## The mean nearest-neighbour distance, density of states near the Fermi level and work function of films that contain copper

Listed here are 17 films that contain copper with their mean nearest-neighbour distance, density of states near the Fermi level and work function, all calculated with PBEsol using GPAW.

| crystal | crystal structure | film | mean nearest-neighbour distance (Å) | DOS within 0.2 eV of the Fermi level (states/eV per atom) | work function (eV) |
|---|---|---|---|---|---|
| TiCu(11-20) | WC type | 4.0 Å | 2.5704 | 1.26 | 3.67 |
| AlCuRu2(100) | Pmn2_1 | 6.5 Å | 2.5455 | 0.85 | 4.90 |
| CoCuTe4(001) | P2_1/c | 9.5 Å | 2.5126 | 0.68 | 4.62 |
| Cu2GeSe4(101) | I-42m | 9.5 Å | 2.3145 | 0.63 | 5.39 |
| CuSe2(100) | Pnnm | 10.0 Å | 2.3849 | 0.56 | 4.98 |
| AlCuAg(11-20) | P3m1 | 4.2 Å | 2.5355 | 0.54 | 4.54 |
| Mg3Cu2O5(001) | – | 10 Å, Cu at the surface | 2.1059 | 0.49 | 5.41 |
| In4CuAg(100) | I422 | 10.1 Å | 2.7174 | 0.49 | 4.08 |
| CuSnO2(100) | P4/nmm | 7.7 Å | 2.0142 | 0.39 | 4.63 |
| CuAgSn(100) | I4/mmm | 8.2 Å | 2.6259 | 0.39 | 4.41 |
| AlInCu(110) | Fmmm | 8.8 Å | 2.5209 | 0.38 | 4.03 |
| YCuAs2(100) | P4/nmm | 7.7 Å | 2.5333 | 0.36 | 4.04 |
| AlCuAg2(010) | Cm | 8.9 Å | 2.5398 | 0.34 | 4.13 |
| ZnCu2(100) | I4/mmm | 5.3 Å | 2.4460 | 0.32 | 4.42 |
| Al2CuSiN4(11-20) | P-6m2 | 4.7 Å | 1.8230 | 0.30 | 4.91 |
| Li2CuAg3(001) | – | 14 Å, Cu at the surface | 2.6856 | 0.30 | 3.79 |
| Cu2GeSe3(010) | Imm2 | 5.8 Å | 2.3338 | 0.26 | 4.89 |

The values of work function span the interval between TiCu(11-20), with 3.67 eV, and Mg3Cu2O5(001), with 5.41 eV. There is a general tendency for a larger work function to be accompanied by a smaller mean nearest-neighbour distance.

One departure from the tendency involves AlCuRu2(100) and ZnCu2(100). Although AlCuRu2(100) has the larger work function of the two, at 4.90 eV against 4.42 eV, its mean nearest-neighbour distance of 2.5455 Å is larger than the 2.4460 Å of ZnCu2(100). The comparison of CuSe2(100) with CuSnO2(100) gives a further exception. The work function is 4.98 eV for CuSe2(100) and 4.63 eV for CuSnO2(100), so CuSe2(100) has the larger work function, yet its mean nearest-neighbour distance of 2.3849 Å is larger than the value of 2.0142 Å for CuSnO2(100). With work functions of 4.90 eV and 4.91 eV, AlCuRu2(100) and Al2CuSiN4(11-20) are hardly distinguishable by work function, yet the mean nearest-neighbour distance is 2.5455 Å for the one and 1.8230 Å for the other.